The following table holds calculated values. It gives the formation energy, volume per atom and density for 10 crystals of space group I4/mcm. The calculations used PBEsol in VASP 6.6.1. The mean atomic mass is fixed by the composition. It was not calculated.

```
crystal  formation energy (eV/atom)  volume per atom (Å³)  mean atomic mass (u)  density (g/cm³)
KN3                          1.1651                  28.6                  20.3              1.2
RbN3                         1.1151                  32.2                  31.9              1.6
Al2Ni                       -0.4870                  13.6                  37.6              4.6
CsN3                         0.9514                  35.8                  43.7              2.0
Al5Ir                       -0.4499                  16.5                  54.5              5.5
Mo5SiB2                     -0.4570                  12.4                  66.2              8.9
Ti2Ir                       -0.5589                  16.5                  96.0              9.7
W5SiB2                      -0.3152                  12.5                 121.1             16.1
Ta5Ge3                      -0.4084                  16.3                 140.3             14.3
Au2Sn                       -0.0905                  20.8                 170.9             13.6
```

- Where the volume per atom is larger, the formation energy is usually higher too.
- Ti2Ir and W5SiB2 go against this tendency. The volume per atom of Ti2Ir is larger, at 16.5 Å³ against 12.5 Å³. Yet its formation energy is lower, at -0.5589 eV/atom against -0.3152 eV/atom.
- Consider the 3 crystals that contain nitrogen. Their volume per atom has a mean of 32.2 Å³. The other crystals have a mean volume per atom of 15.5 Å³.